The following table gives calculated ionisation energy, electron affinity and minimum direct gap for 13 films with (100) faces. The calculations used r2SCAN and were carried out in GPAW.

| crystal | crystal structure | film | ionisation energy (eV) | electron affinity (eV) | minimum direct gap (eV) |
|---|---|---|---|---|---|
| K2HBrO(100) | P2_1/m | 12.6 Å | 4.693 | 0.67 | 4.058 |
| Ge(100) | P4_32_12 | 8.9 Å, H-capped | 5.141 | 3.75 | 1.399 |
| ZrSe2(100) | Pca2_1 | 13.3 Å | 4.347 | 3.23 | 1.302 |
| AlInTl2Se4(100) | I-42m | 12.0 Å | 6.079 | 4.89 | 1.200 |
| GeSn(100) | Pmna | 8.6 Å, H-capped | 4.599 | 3.74 | 1.048 |
| In2O3(100) | C2/m | 17.4 Å | 6.532 | 5.26 | 1.276 |
| Pb2SeS(100) | P4/nmm | 8.6 Å | 4.708 | 3.30 | 1.460 |
| InHO2(100) | Pmn2_1 | 6.7 Å | 6.929 | 4.70 | 2.285 |
| K5Br2Cl3(100) | C2/m | 6.6 Å | 5.548 | 1.61 | 3.941 |
| SrAgSF(100) | P4/nmm | 6.1 Å | 3.687 | 2.75 | 0.936 |
| Si3Sn(100) | C2/m | 6.6 Å, H-capped | 4.881 | 3.47 | 1.443 |
| KH2N(100) | P4_2/ncm | 5.0 Å | 3.600 | 1.03 | 2.570 |
| InI(100) | Cmcm | 4.7 Å | 5.600 | 3.23 | 2.372 |

The table shows a positive tendency between ionisation energy and electron affinity. A higher ionisation energy mostly comes with a larger electron affinity. A counterexample: K5Br2Cl3(100) (ionisation energy 5.548 eV, electron affinity 1.61 eV) and GeSn(100) (ionisation energy 4.599 eV, electron affinity 3.74 eV). The ionisation energy of K5Br2Cl3(100) is higher, yet its electron affinity is smaller. K2HBrO(100) and SrAgSF(100) are a further exception. The ionisation energy is higher for K2HBrO(100) (4.693 eV) than for SrAgSF(100) (3.687 eV), but the electron affinity does not follow, since 0.67 eV for K2HBrO(100) is smaller than 2.75 eV for SrAgSF(100). The 4 crystals that contain indium have a mean ionisation energy of 6.285 eV. The others average 4.578 eV. Although the ionisation energy of K2HBrO(100) (4.693 eV) almost matches that of Pb2SeS(100) (4.708 eV), the electron affinity does not: 0.67 eV against 3.30 eV. The ionisation energy spans a range from 3.600 eV for KH2N(100) up to 6.929 eV for InHO2(100).